## A computational survey of band gap on the k-point mesh and maximum atomic spin moment in crystals that contain germanium

Calculated values of the band gap on the k-point mesh and maximum atomic spin moment are presented for 8 crystals that contain germanium. The calculations were carried out with VASP 6.6.1 at the r2SCAN level. The crystal structures had previously been relaxed with PBE+U. A gap below 0.1 eV counts as zero. Values of the mean atomic mass are derived from the formula rather than from the calculations.

| crystal | structure | gap on the k-point mesh (eV) | max. spin moment of an atom (μB) | mean atomic mass (u) |
|---|---|---|---|---|
| NiAgGe2O6 | C2/c | 0.00 | 1.70 | 40.78 |
| Na2Ni5Ge4O14 | P-1 | 1.48 | 1.71 | 34.16 |
| V2GeO4 | I2_12_12_1 | 0.00 | 2.56 | 34.07 |
| Cs4FeGe2O7 | P-1 | 1.85 | 3.64 | 60.34 |
| FeNiGe2O6 | C2/c | 0.00 | 3.65 | 35.58 |
| Zn3FeGe2O8 | P2_1/c | 0.00 | 3.66 | 37.52 |
| Rb2Fe3Ge5O14 | P-1 | 0.00 | 3.69 | 38.57 |
| MnCu2GeO4 | Pc | 0.80 | 4.46 | 39.83 |

Across the table, the maximum atomic spin moment spans from 1.70 μB in NiAgGe2O6 up to 4.46 μB in MnCu2GeO4. Within this set, the mean atomic mass shows no evident dependence on the maximum atomic spin moment. Averaged over the 3 crystals that contain nickel, the maximum atomic spin moment is 2.35 μB. For the other crystals the mean is 3.60 μB. Comparing Cs4FeGe2O7 with Rb2Fe3Ge5O14, the maximum atomic spin moment is almost unchanged (3.64 μB and 3.69 μB), yet the mean atomic mass separates them clearly, with 60.34 u and 38.57 u.